Crystals of space group P4/nbm: density, lattice parameter c and band gap

8 crystals of space group P4/nbm were calculated with PBE in CP2K. The table gives their density, lattice parameter c and band gap.

| crystal | density (g/cm³) | c (Å) | band gap (eV) |
|---|---|---|---|
| Na2SrV4O12 | 3.0 | 5.07 | 3.0 |
| PtBi4 | 11.7 | 6.45 | 0.0 |
| ZrSiO4 | 5.1 | 4.55 | 3.3 |
| ZrTiSe4 | 5.4 | 6.35 | 0.0 |
| ZrTiO4 | 5.2 | 4.91 | 2.8 |
| Na2CaV4O12 | 2.9 | 5.04 | 2.8 |
| HfTiO4 | 7.7 | 4.89 | 2.9 |
| ZrTiS4 | 3.7 | 6.01 | 0.3 |

Replacing one element by its heavier group neighbours lowers the band gap each time: ZrTiO4 2.8 eV, ZrTiS4 0.3 eV, ZrTiSe4 0.0 eV. A larger band gap tends to go with a smaller lattice parameter c in this set. Counterexample: Na2SrV4O12, band gap 3.0 eV, lattice parameter c 5.07 Å, against ZrTiO4, band gap 2.8 eV, lattice parameter c 4.91 Å. The band gap is larger for Na2SrV4O12, the lattice parameter c larger. 5 entries contain oxygen. Their band gap averages 3.0 eV, compared with 0.1 eV for the others.